Calculated minimum direct gap, mean nearest-neighbour distance and effective hole mass for crystals of four elements

What this table holds is the minimum direct gap, mean nearest-neighbour distance and effective hole mass of 10 crystals of four elements. None of it is measured: every value comes from PBEsol calculations run in VASP 6.6.1.

```
crystal     structure  minimum direct gap (eV)  mean nearest-neighbour distance (Å)  hole mass (mₑ)
AlGaBi2O6          R3                    3.114                               1.9950             1.7
Ti2GePbO6        P4mm                    2.458                               1.9405             0.7
LaTa2AgO7      P4/mmm                    1.820                               2.0972             1.0
LiAlPF         P6_3mc                    1.660                               2.0773             0.3
Ga4CdSnO8       F-43m                    1.508                               2.0537             1.1
Al4CdSnO8        C2/m                    1.296                               1.9057             1.4
SrLa2P2Cl2         Cc                    1.057                               2.8713             0.7
LiBiTeSe       Pmn2_1                    1.023                               2.7103             0.6
Ba4NaBi3O      I4/mcm                    0.674                               2.8870             0.6
CaAlBiO        P6_3mc                    0.674                               2.1677             0.2
```

On the whole, the larger the minimum direct gap, the smaller the mean nearest-neighbour distance, as a rule rather than without fail. An exception is LaTa2AgO7: its minimum direct gap is larger than that of Al4CdSnO8 (1.820 eV against 1.296 eV), yet its mean nearest-neighbour distance is larger (2.0972 Å against 1.9057 Å).